Using the unnamed code at the HSE06 level, we computed the band gaps of 8 crystals that contain lithium. The table collects these results. The structures used here were not relaxed with the same method: they had been relaxed with LDA beforehand. The mean atomic mass in the table is not a result of the calculations. It follows from the formula alone.

```
crystal    structure  mean atomic mass (u)  band gap (eV)
Li2S3N2O3         C2                 18.61            1.2
LiS3N           R-3c                 23.43            0.0
LiNO3           R-3c                 13.79            5.3
LiGaO2      P6_3/mmc                 27.17            4.5
Li2O           Pn-3m                  9.96            4.4
LiInO2      P6_3/mmc                 38.44            3.4
LiScO2      P6_3/mmc                 20.97            5.5
Li2SN2O5          C2                 15.39            2.6
```

Knowing the mean atomic mass of a crystal here tells us little about its band gap. Averaged over the 3 crystals that contain sulfur, the band gap is 1.3 eV. For the remaining crystals the average is 4.6 eV. The band gap ranges from 0.0 eV for LiS3N to 5.5 eV for LiScO2.